Computed maximum gap near the Fermi level and defect formation energy for oxygen interstitials in crystals that contain oxygen

The table below gives maximum gap near the Fermi level and defect formation energy for 12 oxygen interstitials in crystals that contain oxygen. All values were obtained from PBEsol calculations carried out in GPAW 26.7.0.

\begin{tabular}{lrrrr}
\hline
crystal & crystal structure & defect & max. gap near the Fermi level (eV) & defect formation energy (eV) \\
\hline
MgO & wurtzite & O interstitial, cell of 37 atoms & 3.197 & 6.7 \\
ZnO & wurtzite & O interstitial, cell of 37 atoms & 0.581 & 1.8 \\
SiO2 & rutile & O interstitial, cell of 25 atoms & 5.288 & 5.4 \\
MgTiTa2O8 & P2 & O interstitial, cell of 25 atoms & 2.556 & 1.7 \\
Ca3SiO & Imma & O interstitial, cell of 31 atoms & 0.250 & -3.9 \\
ZrTiPb2O6 & Pmm2 & O interstitial, cell of 31 atoms & 1.551 & 0.7 \\
ZrO2 & P4\_2/nmc & O interstitial, cell of 25 atoms & 3.344 & 1.5 \\
MgZnCd2O4 & Pm & O interstitial, cell of 33 atoms & 0.502 & 1.0 \\
SiGeSn2O8 & Cmm2 & O interstitial, cell of 49 atoms & 1.600 & 2.5 \\
ZnAl2O4 & spinel & O interstitial, cell of 29 atoms & 3.179 & 2.9 \\
MgZnO2 & Amm2 & O interstitial, −0.5\% biaxial strain in the (10-10) plane, cell of 33 atoms & 1.431 & 1.8 \\
ScAlCu2O4 & P2/m & O interstitial, cell of 33 atoms & 1.233 & -0.2 \\
\hline
\end{tabular}

As a rule, though not without exceptions, the crystals with the larger maximum gaps near the Fermi level also show the higher defect formation energies. The O interstitial in ZrO2 runs against this trend. Its maximum gap near the Fermi level is larger than that of the O interstitial in SiGeSn2O8 (3.344 eV against 1.600 eV), yet its defect formation energy is lower (1.5 eV against 2.5 eV). The same kind of deviation appears for the O interstitial in ZrTiPb2O6 relative to the O interstitial in ZnO, since the O interstitial in ZrTiPb2O6 combines a larger maximum gap near the Fermi level (1.551 eV, compared with 0.581 eV) with a lower defect formation energy (0.7 eV, compared with 1.8 eV). The largest maximum gap near the Fermi level in the table belongs to the O interstitial in SiO2 (5.288 eV), and the smallest to the O interstitial in Ca3SiO (0.250 eV). The energies of the defects, which are neutral, are calculated for exchange of atoms with the pure elements.